The work function, density of states near the Fermi level and surface energy of films with (100) faces

This table contains the work function, density of states near the Fermi level and surface energy of 11 films with (100) faces. All values were obtained from calculations with PBEsol in Quantum ESPRESSO.

```
crystal        crystal structure    film  work function (eV)  DOS within 0.2 eV of the Fermi level (states/eV per atom)  surface energy (J/m²)
ZrHfAu4(100)                C2/m   8.7 Å               5.266                                                      0.733                   1.80
PdIrGe(100)               P4/nmm   5.7 Å               4.973                                                      0.789                   1.69
WMoO4(100)                  Cmmm   7.0 Å               5.594                                                      0.476                   1.55
Ti5NbN6(100)                C2/m  13.5 Å               3.368                                                      0.395                   2.86
FeNi(100)                 P4/nmm   7.3 Å               4.331                                                      1.106                   2.83
TaNb(100)                   Cmmm   4.9 Å               3.743                                                      0.858                   2.61
Ni3Sn(100)                  Pmmn   4.2 Å               4.750                                                      1.477                   1.63
Co2NiCu(100)              I4/mmm   6.9 Å               4.802                                                      1.333                   2.52
Al3CoNi2(100)               Cmmm   6.1 Å               4.890                                                      0.499                   1.88
NbMo2(100)                  Fmmm   7.9 Å               4.067                                                      1.035                   3.43
NbReGe4(100)                C2/m   4.1 Å               4.517                                                      1.047                   1.47
```

The work function and the surface energy tend to move in opposite directions: crystals with a larger work function mostly show a lower surface energy. The tendency does not hold for ZrHfAu4(100) and NbReGe4(100). The work function is 5.266 eV for ZrHfAu4(100) and 4.517 eV for NbReGe4(100), but the surface energy of ZrHfAu4(100), 1.80 J/m², is higher than the 1.47 J/m² of NbReGe4(100). A further exception is found for Al3CoNi2(100) and Ni3Sn(100). Although Al3CoNi2(100) has the larger work function (4.890 eV against 4.750 eV), its surface energy of 1.88 J/m² is higher than that of Ni3Sn(100), which is 1.63 J/m².